This table gives calculated values of mean nearest-neighbour distance and density for 8 crystals that contain silicon. The calculations were done with PBEsol in VASP. The mean atomic mass in the table is not a result of the calculations. It follows directly from the chemical formula.

| crystal | mean nearest-neighbour distance (Å) | density (g/cm³) | mean atomic mass (u) |
|---|---|---|---|
| Au6Si2B (P-62m) | 2.47 | 14.3 | 138.76 |
| TiTa2Si6 (C222) | 2.55 | 7.5 | 64.25 |
| Si3Bi4 (P-43m) | 2.72 | 7.2 | 131.45 |
| Ti2TaRuSi4 (Pmmm) | 2.51 | 7.2 | 61.26 |
| SiSb (WC type) | 3.08 | 5.9 | 74.92 |
| V5Si3 (P6_3/mcm) | 2.43 | 5.5 | 42.37 |
| TiNiSi (half-Heusler) | 2.39 | 5.3 | 44.88 |
| SiS2 (I4/mcm) | 2.31 | 3.0 | 30.74 |

Of the crystals in the table, SiSb has the largest mean nearest-neighbour distance, at 3.08 Å, and SiS2 has the smallest, at 2.31 Å. Broadly speaking, where the mean atomic mass is higher, the mean nearest-neighbour distance is larger as well. Compare Au6Si2B with TiTa2Si6. Although Au6Si2B has the higher mean atomic mass of the two (138.76 u and 64.25 u), its mean nearest-neighbour distance of 2.47 Å is smaller than the 2.55 Å of TiTa2Si6.